### Calculated band gaps for crystals of space group P-43m

For 11 crystals of space group P-43m, the band gaps were calculated with DD-RSH-CAM using VASP 6.6.1, and the results are given below. Before these calculations, the structures were relaxed with a different method, r2SCAN. The mean atomic mass is taken from the formula, so it is not an output of the calculations.

```
crystal   band gap (eV)  mean atomic mass (u)
Cd4Te3Se          1.342                113.93
Cd4TeSe3          1.263                101.77
MgZn3Te4          2.521                 91.36
GaIn3P4           1.545                 67.26
Mg3ZnSe4          3.937                 56.77
Ga3InP4           2.080                 55.99
Zn3CdS4           3.568                 54.60
MgZn3S4           4.314                 43.59
Zn3BeS4           4.681                 41.67
Mg3ZnS4           5.009                 33.32
GaAl3N4           5.405                 25.84
```

The largest band gap belongs to GaAl3N4, at 5.405 eV, while Cd4TeSe3 has the smallest, at 1.263 eV. The mean atomic mass and the band gap tend to move in opposite directions: a higher mean atomic mass usually goes with a smaller band gap. Cd4Te3Se goes against this tendency: its mean atomic mass is higher than that of Cd4TeSe3 (113.93 u against 101.77 u), yet its band gap is larger (1.342 eV against 1.263 eV).